Calculations with PBEsol in GPAW gave mean nearest-neighbour distance and minimum direct gap for 16 crystals of two elements, as tabulated below.

| crystal | structure | mean nearest-neighbour distance (Å) | minimum direct gap (eV) |
|---|---|---|---|
| AlF3 | R-3c | 1.82 | 7.709 |
| SiO2 | C2 | 1.63 | 5.701 |
| SiO2 | I4/mmm | 1.62 | 5.423 |
| Si3N4 | P6_3/m | 1.74 | 4.354 |
| BaS2 | Cmcm | 2.48 | 1.776 |
| Cr2O3 | R-3c | 1.94 | 1.456 |
| NiF2 | P4_2/mnm | 1.98 | 1.147 |
| Al2Se3 | R3 | 2.36 | 1.134 |
| SnO2 | P4_2/nmc | 2.03 | 1.025 |
| HfC | P6_3mc | 2.18 | 0.648 |
| SiGe2 | C2/c | 2.39 | 0.528 |
| P2Se5 | Fdd2 | 2.17 | 0.514 |
| CrSi2 | P6_222 | 2.46 | 0.513 |
| SiGe2 | I-4m2 | 2.42 | 0.429 |
| Si7Ge | Pm | 2.36 | 0.284 |
| K3As | P6_3/mmc | 3.33 | 0.249 |

K3As has the largest mean nearest-neighbour distance, 3.33 Å, and SiO2 (I4/mmm) the smallest, 1.62 Å. Crystals with a larger mean nearest-neighbour distance mostly have a smaller minimum direct gap. Compare BaS2 and P2Se5: BaS2 has the larger mean nearest-neighbour distance (2.48 Å, 2.17 Å), yet its minimum direct gap of 1.776 eV is larger than that of P2Se5, 0.514 eV.